## Table of mean nearest-neighbour distance and surface energy for a set of films that contain nickel

This report covers 8 films that contain nickel. Their mean nearest-neighbour distance and surface energy were obtained from PET-MAD-S 1.6 calculations carried out in UPET and are given in the following table.

| crystal | crystal structure | film | mean nearest-neighbour distance (Å) | surface energy (J/m²) |
|---|---|---|---|---|
| NiPdSi2(010) | Pmc2_1 | 5.8 Å | 2.32 | 1.862 |
| CoNiGe2(010) | Pmc2_1 | 5.9 Å | 2.28 | 2.077 |
| NiPtSi2(010) | Pmc2_1 | 11.6 Å | 2.31 | 2.281 |
| YNi2Si2(100) | I4/mmm | 5.9 Å | 2.37 | 1.907 |
| Rb2NiTe2(010) | Immm | 16.3 Å | 2.94 | 0.426 |
| NiCuSb2(10-10) | P-3m1 | 7.0 Å | 2.50 | 0.717 |
| NiSi(001) | P2_13 | 8.9 Å | 2.31 | 0.946 |
| NiSb2(001) | Pnnm | 7.8 Å | 2.46 | 1.010 |

The values of surface energy are bounded by those of NiPtSi2(010) and Rb2NiTe2(010), at 2.281 J/m² and 0.426 J/m² respectively. In general, the higher the surface energy, the smaller the mean nearest-neighbour distance, with some exceptions. YNi2Si2(100) and NiSi(001) form an exception: the higher surface energy belongs to YNi2Si2(100) (1.907 J/m², compared with 0.946 J/m²), whereas its mean nearest-neighbour distance (2.37 Å) is larger than that of NiSi(001) (2.31 Å).